The table lists the band gap, shear modulus and Poisson's ratio of 8 crystals that contain hydrogen, calculated with PBE in VASP.

```
crystal            band gap (eV)  shear modulus (GPa)  Poisson's ratio
RbKH2 (R-3m)                3.11                   10             0.21
Ca2RuH6 (Fm-3m)             2.41                   41             0.21
LiNiH2 (P4/mmm)             0.00                   65             0.25
Sr4H4Br3Cl (I4mm)           3.94                   18             0.26
TiCrH (Amm2)                0.00                   69             0.32
TiNbH4 (P4/mmm)             0.00                   56             0.34
NiH (rock salt)             0.00                   69             0.34
LaH2Cl (P6/mmm)             1.84                   14             0.36
```

Where the band gap is larger, the shear modulus is usually lower. Ca2RuH6 and LaH2Cl do not follow this: Ca2RuH6 has the larger band gap (2.41 eV against 1.84 eV), but its shear modulus is higher (41 GPa against 14 GPa).